All values in the table below are results of calculations with LDA in SIESTA. They give the effective hole mass and minimum direct gap of 6 sheets that contain tellurium. Before these calculations, the structures were relaxed with PBE+D3(BJ).

<table>
<tr><th>crystal</th><th>form</th><th>hole mass (mₑ)</th><th>minimum direct gap (eV)</th></tr>
<tr><td>Sb2Te2Se</td><td>single layer</td><td>0.6</td><td>0.89</td></tr>
<tr><td>InTe</td><td>2 layers</td><td>1.3</td><td>0.95</td></tr>
<tr><td>Sb4Te3S3</td><td>single layer</td><td>0.4</td><td>1.01</td></tr>
<tr><td>Bi2Te3</td><td>single layer</td><td>0.5</td><td>1.30</td></tr>
<tr><td>In4TeSeS2</td><td>single layer</td><td>0.3</td><td>1.33</td></tr>
<tr><td>Sc2BiSbTe2Se4</td><td>single layer</td><td>0.4</td><td>1.44</td></tr>
</table>

- Crystals with a larger effective hole mass tend to have a smaller minimum direct gap.
- An exception is InTe compared with Sb2Te2Se. Although InTe has the larger effective hole mass, 1.3 mₑ against 0.6 mₑ, its minimum direct gap of 0.95 eV is larger than the 0.89 eV of Sb2Te2Se.
- The largest effective hole mass in the table belongs to InTe, with 1.3 mₑ, and the smallest to In4TeSeS2, with 0.3 mₑ.